# Data set on crystals that contain phosphorus: estimated Vickers hardness, Poisson's ratio and transverse speed of sound

The table below lists the estimated Vickers hardness, Poisson's ratio and transverse speed of sound of 13 crystals that contain phosphorus, as calculated with SevenNet-l3i5 in SevenNet.

```
crystal,estimated Vickers hardness (GPa),Poisson's ratio,transverse speed of sound (km/s)
In4Sb3P (P-4m2),2.37,0.33,1.7
In4P3N (P-43m),4.12,0.30,2.3
Ga4In2As5P (Cm),4.49,0.28,2.4
Ga4P3N (P-43m),4.78,0.34,2.7
AlGa4SbAs2P2 (Cm),4.96,0.28,2.7
Ga5AsP4 (Imm2),5.61,0.27,3.0
Al6As5P (P3m1),4.93,0.29,3.1
Al4P3N (P-43m),5.42,0.35,3.8
Al2Ga4PN5 (P1),10.48,0.29,3.8
Al5AsP4 (Imm2),5.97,0.30,3.9
B4SbP3 (Amm2),14.10,0.29,4.8
AlB3P4 (P-43m),12.88,0.30,5.4
B4P3N (P-43m),18.88,0.19,6.4
```

- The estimated Vickers hardnesses roughly follow the transverse speeds of sound, with the higher estimated Vickers hardnesses found mostly among the crystals of higher transverse speed of sound.
- A counterexample is Al6As5P, whose transverse speed of sound (3.1 km/s) is higher than that of AlGa4SbAs2P2 (2.7 km/s) but whose estimated Vickers hardness (4.93 GPa) is lower than the value for AlGa4SbAs2P2 (4.96 GPa).
- The 3 crystals that contain boron have a mean estimated Vickers hardness of 15.29 GPa, against 5.31 GPa for the rest.
- Of the crystals listed, B4P3N has the highest estimated Vickers hardness, 18.88 GPa, and In4Sb3P has the lowest estimated Vickers hardness, 2.37 GPa.